Table of densities of states at the Fermi level for crystals that contain zirconium

For this table I ran FLEUR with PBEsol on 9 crystals that contain zirconium and took their densities of states at the Fermi level from the output. Keep in mind that the mean atomic mass is not a computed result. It is fixed by the composition.

```
crystal            mean atomic mass (u)  DOS at the Fermi level (states/eV per atom)
Zr3N (R-3c)                        71.9                                          0.8
Zr3S (R-3c)                        76.4                                          0.5
ZrTiGe (Cmcm)                      70.6                                          1.2
Zr3C (R-3c)                        71.4                                          0.9
ZrMoP (P-62m)                      72.7                                          0.4
ErZrC2 (R-3m)                      70.6                                          5.0
YZr3HfAlN2 (P3m1)                  74.5                                          0.6
ZrHfSe4 (R-3m)                     97.6                                          0.3
Zr3O (R-3c)                        72.4                                          0.4
```

- ErZrC2 comes out on top in density of states at the Fermi level at 5.0 states/eV per atom, while ZrHfSe4 sits at the bottom with 0.3 states/eV per atom.
- Where the mean atomic mass is higher, the density of states at the Fermi level is mostly lower.
- An exception I noticed is YZr3HfAlN2: its mean atomic mass of 74.5 u is above the 72.4 u of Zr3O, but its density of states at the Fermi level, 0.6 states/eV per atom, is higher than the 0.4 states/eV per atom I get for Zr3O.
- With a mean atomic mass of 71.4 u, Zr3C is close to ErZrC2 at 70.6 u. Their densities of states at the Fermi level, though, are 0.9 states/eV per atom and 5.0 states/eV per atom.